**Density, mean nearest-neighbour distance and formation energy of crystals that contain selenium**

Below are the density, mean nearest-neighbour distance and formation energy for 10 crystals that contain selenium. I computed every value with LDA in SIESTA 5.4.2.

```
crystal,density (g/cm³),mean nearest-neighbour distance (Å),formation energy (eV/atom)
Mg2SnSe2O2 (Cm),4.2,2.13,-1.49
Ta2SeS3 (P3m1),8.1,2.47,-1.23
HfTiSe4 (Cmmm),6.5,2.53,-1.11
HfSnSe2S2 (P-3m1),6.3,2.62,-0.96
TiPtSe2S2 (P2/m),6.6,2.45,-0.84
MgCdTeSe (Pmm2),4.8,2.65,-0.72
In3Se2S (Cm),5.4,2.58,-0.55
Sn4Se3S5 (Cm),5.2,2.63,-0.46
Pt2TeSe3 (P2/m),9.9,2.56,-0.30
GeSnSe4 (P2/m),6.1,2.64,-0.25
```

- I see a tendency for the formation energy to be higher where the mean nearest-neighbour distance is larger.
- One exception is MgCdTeSe: its mean nearest-neighbour distance is larger than that of Pt2TeSe3 (2.65 Å against 2.56 Å), yet its formation energy is lower (-0.72 eV/atom against -0.30 eV/atom).
- HfTiSe4 and TiPtSe2S2 also go against the trend. HfTiSe4 has the larger mean nearest-neighbour distance of the two (2.53 Å against 2.45 Å), but its formation energy is lower than that of TiPtSe2S2 (-1.11 eV/atom against -0.84 eV/atom).